Summary of change in volume per atom and distance to the site's neighbours in point defects in crystals that contain carbon

PET-OMat-S calculations in UPET 0.3.1 give the change in volume per atom and distance to the site's neighbours shown below for 12 point defects in crystals that contain carbon.

| crystal | crystal structure | defect | change in volume (%) | mean distance to neighbours (Å) |
|---|---|---|---|---|
| Si5SnC6 | Cm | Ge-doped, cell of 24 atoms | 1.28 | 1.982 |
| TiSi6C7 | R3m | 16.7% Al | 2.44 | 2.010 |
| Ti2TaSi3C6 | P3m1 | Bi-doped, cell of 36 atoms | 2.54 | 2.344 |
| Ti5Al2C3 | R-3m | 16.7% Pb | 1.62 | 3.028 |
| Si4Ge3C | R3m | 6.25% Al | 0.56 | 2.412 |
| Ta5Al2C3 | R-3m | 25% Ge | -0.41 | 2.938 |
| HfC | P6_3mc | 6.25% N | 0.41 | 2.156 |
| Y2C3N6 | C2/m | 8.33% As | 29.39 | 1.805 |
| MgAl2C2 | P-3m1 | 8.33% P | 5.28 | 2.382 |
| TaSiC2 | P6_3mc | Al-doped, cell of 32 atoms | 1.11 | 2.046 |
| BC2N | Pmm2 | S-doped, cell of 32 atoms | 5.11 | 1.849 |
| CaC2 | C2/m | N-doped, cell of 24 atoms | -0.52 | 1.189 |

The largest change in volume per atom belongs to Y2C3N6 with 8.33% As (29.39 %), the smallest to N-doped CaC2 (-0.52 %). In this set, the distance to the site's neighbours does not follow the change in volume per atom in any clear way.